## Electron affinity, band gap and surface energy for a set of films that contain aluminium

For 13 films that contain aluminium, the electron affinity, band gap and surface energy were calculated with PBEsol in VASP, and the results are collected in the table.

| crystal | crystal structure | film | electron affinity (eV) | band gap (eV) | surface energy (J/m²) |
|---|---|---|---|---|---|
| AlGaInAs3(010) | Imm2 | 4.1 Å | 3.896 | 1.3 | 0.556 |
| CaAl2O4(010) | P2_1/m | 5.7 Å | 1.632 | 3.8 | 1.074 |
| AlN(110) | zinc blende | 15.5 Å | 2.959 | 2.8 | 2.442 |
| AlIn2Sb2P(11-20) | P3m1 | 6.5 Å | 4.624 | 0.4 | 0.429 |
| AlBN2(010) | Cm | 4.0 Å | 3.770 | 1.1 | 2.761 |
| AlGaB2N4(11-20) | P3m1 | 5.7 Å | 3.069 | 2.1 | 0.607 |
| AlGa2Sb2As(010) | Imm2 | 8.5 Å | 4.081 | 0.6 | 0.596 |
| InAlN2(11-20) | R3m | 8.2 Å | 4.371 | 0.8 | 1.565 |
| Al2PN(11-20) | P3m1 | 5.2 Å | 4.010 | 1.4 | 0.803 |
| AlGa4As5(100) | I-4 | 9.0 Å | 4.083 | 0.8 | 0.985 |
| SrAlGeH(11-20) | P3m1 | 8.5 Å | 3.486 | 0.5 | 0.976 |
| YAlO3(11-20) | R-3c | 7.9 Å | 2.514 | 4.0 | 1.438 |
| Al4InAs2P3(100) | Imm2 | 6.0 Å | 5.105 | 0.2 | 0.895 |

As a rule, a larger band gap goes with a smaller electron affinity, though the pattern is not strict. The trend does not hold everywhere. Compared with SrAlGeH(11-20), Al2PN(11-20) has a larger band gap (1.4 eV against 0.5 eV), but its electron affinity is larger (4.010 eV against 3.486 eV). Of the crystals in the table, Al4InAs2P3(100) has the largest electron affinity at 5.105 eV, and CaAl2O4(010) has the smallest, at 1.632 eV. Taking the 4 crystals that contain indium as a group, their mean electron affinity is 4.499 eV. The remaining crystals average 3.289 eV.